Each row is one of 18 crystals that contain germanium. The bulk modulus, formation energy, Poisson's ratio and Debye temperature come from calculations with SevenNet-0. The program was SevenNet 0.13.0.

```
crystal         structure  bulk modulus (GPa)  formation energy (eV/atom)  Poisson's ratio  elastic Debye temperature (K)
Hf2SiGeO8           I-4m2               205.7                     -2.9197           0.3102                            525
Hf2GeO6             P-3m1               208.8                     -2.6780           0.3137                            471
HfSi2GeO8             P-1               232.4                     -2.5226           0.2630                            710
HfSi2GeO8            C2/m               245.1                     -2.5139           0.2709                            716
Mg2SiGeO6              Cm               105.5                     -2.4789           0.2449                            620
Li2Al2SiGe3O12         P1               114.3                     -2.2925           0.2934                            564
HfSiGe2O8            Pmmm               220.2                     -2.2511           0.2819                            635
ZrSiGeSnO8             Pm               212.0                     -2.2323           0.2978                            632
Li8GePbO8            Amm2                67.0                     -1.8084           0.2767                            447
Sc2SiGe              Amm2                98.1                     -0.8470           0.3659                            330
Ti4Ni3PtGe4         P-43m               137.3                     -0.7209           0.3943                            275
Rh2SiGe            Pmc2_1               159.3                     -0.6888           0.3794                            301
CoPt3Si3Ge             Pm               163.6                     -0.6199           0.4067                            234
Co3Pd3Si2Ge           P-6               184.3                     -0.5004           0.3749                            340
CoNiSiGe           Pmn2_1               162.3                     -0.4179           0.3850                            343
CoNi7Si4Ge4            Pm               152.2                     -0.4074           0.3910                            324
TiHg4GeSe8             C2                19.1                     -0.3877           0.2925                            130
GeSn5N8                Pm               100.5                      0.2103           0.3436                            329
```

The formation energy ranges from -2.9197 eV/atom for Hf2SiGeO8 to 0.2103 eV/atom for GeSn5N8. Here Debye temperature and formation energy mostly move in opposite directions. A higher Debye temperature usually comes with a lower formation energy. Compare HfSiGe2O8 and Hf2GeO6. HfSiGe2O8 has the higher Debye temperature, 635 K against 471 K. But its formation energy, -2.2511 eV/atom, is higher than the -2.6780 eV/atom of Hf2GeO6. Take the averages. The 9 crystals that contain oxygen come to -2.4108 eV/atom in formation energy, and the rest to -0.4866 eV/atom.